For 13 crystals that contain vanadium, density and volume per atom were calculated with Quantum ESPRESSO 7.5 at the PBEsol level, and the results are collected below.

| crystal | structure | density (g/cm³) | volume per atom (Å³) |
|---|---|---|---|
| VInO3 | R-3 | 2.98 | 23.861 |
| V3S4 | P6_3/m | 4.21 | 15.847 |
| V2CuS4 | spinel | 4.28 | 16.270 |
| VSi2 | P6_222 | 4.77 | 12.437 |
| TaVO5 | Pmc2_1 | 4.79 | 15.434 |
| NbV2Si6 | C222 | 5.10 | 13.143 |
| V2GeSnH2 | Pmm2 | 7.23 | 11.308 |
| V4Fe4N | Imm2 | 7.60 | 10.715 |
| TaVSi3Ge | P4mm | 7.75 | 13.888 |
| VPb3O5 | I4/mcm | 8.75 | 15.862 |
| VWB2 | Amm2 | 11.13 | 9.563 |
| HfV2WN4 | P3m1 | 11.23 | 9.618 |
| VWC | P3m1 | 11.92 | 11.458 |

For volume per atom, the range runs from 9.563 Å³ for VWB2 up to 23.861 Å³ for VInO3. As a rule, a higher density goes along with a smaller volume per atom in this table.

Against this trend, VPb3O5 has a higher density than VSi2 (8.75 g/cm³ and 4.77 g/cm³), but its volume per atom of 15.862 Å³ is larger than the 12.437 Å³ of VSi2. Since density is mean atomic mass divided by volume per atom, the heavier atoms of VPb3O5 (83.62 u against 35.70 u for VSi2) make it the denser of the two, despite its larger volume per atom.

Some of these crystals exist only on paper, and calculations like these do not tell whether all of them can be made.